**Minimum direct gaps of crystals that contain cadmium**

This table holds calculated minimum direct gaps for 13 crystals that contain cadmium. The method is r2SCANh, the program VASP. The structures were relaxed beforehand with PBE. Mean atomic masses are taken from the formulas, not from the calculations.

| crystal | structure | minimum direct gap (eV) | mean atomic mass (u) |
|---|---|---|---|
| Ti2CdGeO6 | R3 | 2.76 | 37.68 |
| MgCd2O3 | P3m1 | 1.38 | 49.52 |
| ZnCdSeS | Pmm2 | 1.96 | 72.21 |
| MgCd2Se2S | P-3m1 | 2.14 | 73.19 |
| MgCd5Te3S3 | Pm | 1.61 | 88.78 |
| MgCdTe2 | P-4m2 | 2.40 | 97.98 |
| Zn2Cd2Te3Se | R3m | 1.40 | 102.17 |
| CdHg4S5 | I-4m2 | 0.43 | 107.51 |
| ZnCdTe2 | P-4m2 | 1.75 | 108.25 |
| Cd4Te3Se | R3m | 1.20 | 113.93 |
| CdHg4Se5 | I-4m2 | 0.16 | 130.96 |
| HgCdTe2 | P-4m2 | 0.63 | 142.05 |
| CdHg4Te5 | I-4m2 | 0.17 | 155.28 |

In most cases, the crystals with the higher mean atomic mass have the smaller minimum direct gap. One exception is MgCdTe2. Its mean atomic mass is higher than that of MgCd2O3, 97.98 u against 49.52 u, but its minimum direct gap is larger, 2.40 eV against 1.38 eV.